Calculations with PET-OMat-S in UPET 0.3.1 provided the density and mean nearest-neighbour distance of 10 crystals that contain tellurium, which are listed in the table below.

| crystal | density (g/cm³) | mean nearest-neighbour distance (Å) |
|---|---|---|
| Co5CuTe8 (F-43m) | 7.590 | 2.505 |
| SnPb3Te2Se2 (C2/m) | 7.471 | 3.128 |
| Ge4Bi3SbTe10 (Pm) | 6.333 | 2.862 |
| PTe3H (R-3) | 6.145 | 2.368 |
| BeTe (rock salt) | 5.885 | 2.681 |
| Sc2GeSnSb2Te8 (C222) | 5.768 | 2.951 |
| Zn4TeO3 (P-43m) | 5.751 | 2.138 |
| CdTe (R3m) | 5.478 | 2.869 |
| Cd6TeS5 (P3m1) | 4.808 | 2.591 |
| Ba4Te3S (Pm-3m) | 4.752 | 3.479 |

Within this set, the mean nearest-neighbour distance does not follow the density in any clear way. The largest mean nearest-neighbour distance in the table belongs to Ba4Te3S (3.479 Å), the smallest to Zn4TeO3 (2.138 Å).

The calculations say nothing about whether these crystals can all be made. Some of them exist only on paper.